## Films with (11-20) faces that contain nitrogen compared by density of states near the Fermi level and work function

We take 7 films with (11-20) faces that contain nitrogen and compare their density of states near the Fermi level and work function, calculated with r2SCAN using the unnamed code. The crystal structures were relaxed beforehand with PBE, a different method from the one used here.

| crystal | crystal structure | film | DOS within 0.2 eV of the Fermi level (states/eV per atom) | work function (eV) |
|---|---|---|---|---|
| HfTiCN(11-20) | R3m | 9.5 Å | 0.377 | 3.22 |
| ZrTiInN(11-20) | P-6m2 | 8.0 Å | 0.563 | 3.38 |
| Nb2WCN2(11-20) | P3m1 | 8.8 Å | 0.492 | 4.30 |
| TaW2MoN4(11-20) | P3m1 | 5.7 Å | 0.724 | 4.34 |
| AlGaPN(11-20) | R3m | 5.2 Å | 0.237 | 4.61 |
| In2CN(11-20) | R-3m | 10.0 Å | 0.560 | 4.76 |
| Ta5W2N7(11-20) | – | 10 Å, W at the surface | 0.398 | 4.88 |

Plot density of states near the Fermi level against work function for this set and you get a scatter without an obvious trend. Same work function roughly, 4.30 eV for Nb2WCN2(11-20) and 4.34 eV for TaW2MoN4(11-20), but a clear gap in density of states near the Fermi level, 0.492 states/eV per atom against 0.724 states/eV per atom. Looking at density of states near the Fermi level, the range runs from 0.237 states/eV per atom for AlGaPN(11-20) up to 0.724 states/eV per atom for TaW2MoN4(11-20).